**Calculated electron affinity and ionisation energy of sheets that contain selenium**

This table gives calculated values of the electron affinity and ionisation energy for 9 sheets that contain selenium, with every calculation done in GPAW 26.7.0 at the LDA level. The crystal structures used here had already been relaxed with rev-vdW-DF2 before these calculations were carried out.

\begin{tabular}{lrrr}
\hline
crystal & form & electron affinity (eV) & ionisation energy (eV) \\
\hline
Sb4Te5Se & single layer & 4.653 & 5.2 \\
GeSnSe2 & 2 layers & 4.343 & 5.0 \\
GeSe & single layer & 3.706 & 4.8 \\
Ge2SeS & 3 layers & 3.860 & 4.9 \\
GeSnTeSe & 2 layers & 4.257 & 4.9 \\
Sn2SeS & 2 layers & 3.861 & 4.6 \\
Sb2Te2Se & 2 layers & 4.949 & 5.1 \\
Ge4TeSe3 & single layer & 3.712 & 4.7 \\
CrAgP2Se6 & 2 layers & 4.794 & 5.5 \\
\hline
\end{tabular}

The two ends of the range of ionisation energy are CrAgP2Se6, with the highest ionisation energy of 5.5 eV, and Sn2SeS, with the lowest ionisation energy of 4.6 eV. Crystals with a higher ionisation energy tend to have a larger electron affinity as well, although this is a general tendency and not a strict rule. GeSe does not follow this trend, however: its ionisation energy is higher than that of Sn2SeS (4.8 eV against 4.6 eV), yet its electron affinity, 3.706 eV, is smaller than the 3.861 eV of Sn2SeS. Taking only the 5 crystals that contain germanium, the mean ionisation energy is 4.9 eV, while for the remaining crystals it is 5.1 eV.